Results for crystals that contain oxygen: mean nearest-neighbour distance, band gap and density

Below are 7 crystals that contain oxygen. Their mean nearest-neighbour distance, band gap and density come from calculations with HSEsol+SOC, run in the unnamed plane-wave code. The mean atomic mass follows from the formula alone. No calculation of the crystal is needed for it.

| crystal | mean atomic mass (u) | mean nearest-neighbour distance (Å) | band gap (eV) | density (g/cm³) |
|---|---|---|---|---|
| TaNbBi2O8 (P2) | 68.3 | 1.9894 | 3.1 | 8.8 |
| TaNbGa2O8 (P2) | 45.1 | 1.9076 | 4.9 | 7.2 |
| Ba4CaO5 (I4/m) | 66.9 | 2.5394 | 3.3 | 5.8 |
| Ba3SrCaO5 (Cm) | 62.0 | 2.5004 | 3.5 | 5.6 |
| Ba2Sr2CaO5 (Cm) | 57.0 | 2.4764 | 3.7 | 5.4 |
| BaSr3CaO5 (Cm) | 52.0 | 2.4522 | 3.9 | 5.1 |
| Sr4CaO5 (I4/m) | 47.1 | 2.4663 | 4.7 | 4.9 |

For the band gap, the two ends of the range are TaNbGa2O8 and TaNbBi2O8. TaNbGa2O8 sits at the top with 4.9 eV, and TaNbBi2O8 sits at the bottom with 3.1 eV. The ranking by mean atomic mass is the exact reverse of the ranking by band gap, without exception. Of the crystals in the table, 4 contain barium. These have a mean band gap of 3.6 eV. The other crystals have a mean of 4.2 eV.

It is worth remembering that some of these crystals exist only on paper. Calculations of this kind cannot show whether all of them can be made.